Distance to the site's neighbours, change in volume per atom, substitution energy and gap between filled and empty levels across cadmium-doped crystals that contain tellurium

So what we're looking at is distance to the site's neighbours, change in volume per atom, substitution energy and gap between filled and empty levels for 10 cadmium-doped crystals that contain tellurium, all calculated with r2SCAN in the unnamed code.

| crystal | crystal structure | defect | mean distance to neighbours (Å) | change in volume (%) | substitution energy (eV) | gap between filled and empty levels (eV) |
|---|---|---|---|---|---|---|
| Al2TeC | R3m | Cd-doped, cell of 64 atoms | 2.17 | 0.3 | 1.49 | 0.00 |
| ZnCu2GeTe4 | I-4 | Cd-doped, cell of 32 atoms | 2.79 | 1.5 | 0.18 | 0.04 |
| MgZn3Te4 | Pmm2 | Cd-doped, cell of 32 atoms | 2.81 | 1.3 | 0.05 | 1.90 |
| MgCu2GeTe4 | I-42m | Cd-doped, cell of 32 atoms | 2.81 | 2.9 | -0.08 | 0.00 |
| Mg2AlAgTe4 | I-42m | Cd-doped, cell of 40 atoms | 2.81 | 0.9 | 1.27 | 0.00 |
| Mg2InAgTe4 | I-42m | Cd-doped, cell of 40 atoms | 2.83 | -0.2 | 0.92 | 0.00 |
| GaInHgTe4 | I-4 | Cd-doped, cell of 35 atoms | 2.83 | -0.6 | 0.76 | 0.00 |
| In4CuAg3Te8 | P-4 | Cd-doped, cell of 32 atoms | 2.83 | -0.5 | 0.40 | 0.00 |
| CuAgHgGeTe4 | I-4 | Cd-doped, cell of 40 atoms | 2.86 | 0.0 | -0.63 | 0.00 |
| PbTe | rock salt | Cd-doped, cell of 32 atoms | 3.14 | -1.1 | 0.41 | 0.72 |

Among these crystals, Cd-doped PbTe has the largest distance to the site's neighbours, 3.14 Å, while Cd-doped Al2TeC has the smallest, 2.17 Å. Now compare change in volume per atom with distance to the site's neighbours: crystals with a larger change in volume per atom mostly have a smaller distance to the site's neighbours.

Against the trend, Cd-doped MgCu2GeTe4 has a larger change in volume per atom than Cd-doped Al2TeC, 2.9 % against 0.3 %, and a distance to the site's neighbours that is larger, 2.81 Å against 2.17 Å. There is another exception in Cd-doped CuAgHgGeTe4 and Cd-doped GaInHgTe4. Of the two, Cd-doped CuAgHgGeTe4 has the larger change in volume per atom, 0.0 % against -0.6 %, yet its distance to the site's neighbours is larger than that of Cd-doped GaInHgTe4: 2.86 Å compared with 2.83 Å. The defects are neutral, and their energies are for atoms exchanged with the pure elements.